# Calculated lattice parameter a and density of states near the Fermi level of crystals of space group P6/mmm that contain zinc

Calculations with PBE in GPAW gave the lattice parameter a and density of states near the Fermi level shown here for 11 crystals of space group P6/mmm that contain zinc. Mean atomic masses are taken from the formulas, not from the calculations.

```json
[
  {"crystal": "CaZn5", "a (Å)": 5.402, "DOS within 0.2 eV of the Fermi level (states/eV per atom)": 0.356, "mean atomic mass (u)": 61.2},
  {"crystal": "YZn5", "a (Å)": 5.312, "DOS within 0.2 eV of the Fermi level (states/eV per atom)": 0.344, "mean atomic mass (u)": 69.3},
  {"crystal": "YZn3C2", "a (Å)": 5.223, "DOS within 0.2 eV of the Fermi level (states/eV per atom)": 0.416, "mean atomic mass (u)": 51.5},
  {"crystal": "CaZn2", "a (Å)": 4.509, "DOS within 0.2 eV of the Fermi level (states/eV per atom)": 0.671, "mean atomic mass (u)": 56.9},
  {"crystal": "LiZn2", "a (Å)": 4.419, "DOS within 0.2 eV of the Fermi level (states/eV per atom)": 0.273, "mean atomic mass (u)": 45.9},
  {"crystal": "Zn", "a (Å)": 4.397, "DOS within 0.2 eV of the Fermi level (states/eV per atom)": 0.320, "mean atomic mass (u)": 65.4},
  {"crystal": "Zn2Bi", "a (Å)": 4.391, "DOS within 0.2 eV of the Fermi level (states/eV per atom)": 0.415, "mean atomic mass (u)": 113.2},
  {"crystal": "ZnBe5", "a (Å)": 4.264, "DOS within 0.2 eV of the Fermi level (states/eV per atom)": 0.190, "mean atomic mass (u)": 18.4},
  {"crystal": "Zn4CuRu", "a (Å)": 4.202, "DOS within 0.2 eV of the Fermi level (states/eV per atom)": 0.429, "mean atomic mass (u)": 71.0},
  {"crystal": "Zn4FeCu", "a (Å)": 4.201, "DOS within 0.2 eV of the Fermi level (states/eV per atom)": 0.516, "mean atomic mass (u)": 63.5},
  {"crystal": "Zn4NiCu", "a (Å)": 4.189, "DOS within 0.2 eV of the Fermi level (states/eV per atom)": 0.286, "mean atomic mass (u)": 64.0}
]
```

The largest lattice parameter a in the table belongs to CaZn5 (5.402 Å), the smallest lattice parameter a to Zn4NiCu (4.189 Å). The data give no consistent trend of lattice parameter a with mean atomic mass.